**Transverse speed of sound, minimum optical phonon frequency and band gap of crystals of space group C2/m**

This table covers 20 crystals of space group C2/m. For each crystal it gives the transverse speed of sound, minimum optical phonon frequency and band gap. The values come from calculations with PBEsol, run in the unnamed code.

```
crystal    transverse speed of sound (km/s)  min. optical phonon at Γ (cm⁻¹)  band gap (eV)
NbRu4Mo                                 2.6                           -103.5            0.0
Ca2LaTaO6                               3.0                            -38.6            3.4
GeSn5Se6                                2.3                            -38.4            0.0
Bi4AsIO4                                2.0                            -27.5            0.0
LiCu7O4                                 1.2                             35.3            0.9
Co2CuBiO4                               2.7                             48.1            0.0
Ti3Pb2O8                                2.5                             73.0            1.5
W6Mo                                    2.9                            100.6            0.0
Al3Cu                                   3.2                            102.8            0.0
AlInCu2O4                               3.1                            105.1            0.9
Mo6C5                                   3.8                            110.6            0.0
SrW2O6                                  2.6                            110.8            1.3
TaIr5                                   3.1                            116.5            0.0
MgZn4O5                                 3.5                            122.2            1.4
CoRuSi4                                 3.4                            124.3            0.0
W2MoSi6                                 4.7                            129.4            0.0
Al2CuRh                                 3.0                            133.1            0.0
NbW4Mo                                  3.0                            153.0            0.0
NaLiAl2O4                               5.4                            178.4            5.6
NbMoSi4                                 5.1                            196.1            0.0
```

Crystals with a higher transverse speed of sound mostly have a higher minimum optical phonon frequency as well. Mo6C5 and NbW4Mo form an exception. Mo6C5 has the higher transverse speed of sound of the two, with 3.8 km/s against 3.0 km/s. Its minimum optical phonon frequency, however, is lower, with 110.6 cm⁻¹ against 153.0 cm⁻¹.

Read the negative values in this table as imaginary frequencies. A structure with an imaginary frequency is not stable in the form given here. Whether each of these crystals can be made is not shown by these calculations. Some have so far existed only on paper.